Table of density, mean nearest-neighbour distance and band gap for crystals that contain arsenic

For 16 crystals that contain arsenic, I calculated the density, mean nearest-neighbour distance and band gap with PBE+D4 in VASP. The results are in the table below. Unlike the other columns, the mean atomic mass is taken from the formula rather than from the calculations.

| crystal | density (g/cm³) | mean atomic mass (u) | mean nearest-neighbour distance (Å) | band gap (eV) |
|---|---|---|---|---|
| In2SbAs (P-4m2) | 5.588 | 106.6 | 2.711 | 0.00 |
| InAs (zinc blende) | 5.519 | 94.9 | 2.647 | 0.00 |
| AlInSbAs (Pmm2) | 4.926 | 84.6 | 2.582 | 0.22 |
| GaIn2As3 (Imm2) | 5.478 | 87.4 | 2.522 | 0.00 |
| AlIn2As3 (Imm2) | 5.049 | 80.2 | 2.516 | 0.33 |
| AlInAs2 (P-4m2) | 4.763 | 72.9 | 2.511 | 0.70 |
| GaIn3As2P2 (Fmm2) | 5.104 | 78.2 | 2.471 | 0.25 |
| AlAs (zinc blende) | 3.717 | 51.0 | 2.454 | 1.44 |
| GaAs (zinc blende) | 5.287 | 72.3 | 2.453 | 0.48 |
| Al2AsP (P3m1) | 3.092 | 40.0 | 2.388 | 1.29 |
| Ga2AsP (P-4m2) | 4.777 | 61.3 | 2.387 | 1.11 |
| Ga3BAs4 (P-43m) | 5.348 | 65.0 | 2.256 | 0.60 |
| GaBAs2 (P-4m2) | 5.366 | 57.6 | 2.209 | 0.36 |
| GaB3As4 (P-43m) | 5.322 | 50.2 | 2.147 | 0.42 |
| B2SbAs (P-4m2) | 5.801 | 54.6 | 2.136 | 0.80 |
| BAs (zinc blende) | 5.261 | 42.9 | 2.064 | 1.17 |

Crystals with a higher mean atomic mass tend, on the whole, to have a larger mean nearest-neighbour distance as well. An exception can be seen in Ga3BAs4, whose mean atomic mass (65.0 u) is higher than that of AlAs (51.0 u), while its mean nearest-neighbour distance (2.256 Å) is smaller than that of AlAs (2.454 Å). The mean nearest-neighbour distance ranges from 2.064 Å for BAs to 2.711 Å for In2SbAs. I would add that PBE+D4 tends to give band gaps smaller than those measured.